### Crystals with the wurtzite structure: band gaps

We calculated the band gaps of 7 crystals with the wurtzite structure with PBEsol+D3, using GPAW, and collected the results in the table. The structures used here come from an earlier relaxation with PBEsol, a different method. The mean atomic mass is not a calculated result. It follows directly from the formula.

```json
[
  {"crystal": "ZnS", "mean atomic mass (u)": 49, "band gap (eV)": 2.2},
  {"crystal": "BeO", "mean atomic mass (u)": 13, "band gap (eV)": 7.4},
  {"crystal": "AlN", "mean atomic mass (u)": 20, "band gap (eV)": 4.1},
  {"crystal": "BN", "mean atomic mass (u)": 12, "band gap (eV)": 5.2},
  {"crystal": "InN", "mean atomic mass (u)": 64, "band gap (eV)": 0.0},
  {"crystal": "GaN", "mean atomic mass (u)": 42, "band gap (eV)": 1.9},
  {"crystal": "InSb", "mean atomic mass (u)": 118, "band gap (eV)": 0.0}
]
```

Compare the mean atomic mass and band gap columns: a higher mean atomic mass tends to go with a smaller band gap. GaN and ZnS break the rule: ZnS has a higher mean atomic mass (49 u against 42 u) and still a larger band gap (2.2 eV against 1.9 eV).